Calculations with PBEsol in VASP 6.6.1 supply the volumes per atom of the 14 crystals of space group Cm gathered in the following table. The mean atomic mass is given by the chemical formula alone and was not calculated.

| crystal | mean atomic mass (u) | volume per atom (Å³) |
|---|---|---|
| Al5CoIr | 55 | 14.08 |
| Fe3CoNi3 | 58 | 10.74 |
| AlB5As3N3 | 29 | 10.39 |
| TaWMoP3 | 92 | 14.63 |
| Zr3GeO8 | 40 | 13.33 |
| CdHg3S4 | 105 | 25.35 |
| Mo3Si3C5 | 39 | 10.18 |
| Ag2HgSiTe3O | 105 | 27.38 |
| In5Ag4Au3 | 133 | 19.65 |
| Ca5MgSe6 | 58 | 32.95 |
| Pb2TeSe | 155 | 30.83 |
| Ru8Si7Ge | 67 | 13.44 |
| Al2In4As5P | 77 | 25.83 |
| AlGa2As2N | 55 | 18.18 |

A larger volume per atom is, for the most part, accompanied by a higher mean atomic mass. An exception appears with Ca5MgSe6 and In5Ag4Au3. Although Ca5MgSe6 has the larger volume per atom (32.95 Å³ against 19.65 Å³), its mean atomic mass of 58 u is lower than the 133 u of In5Ag4Au3.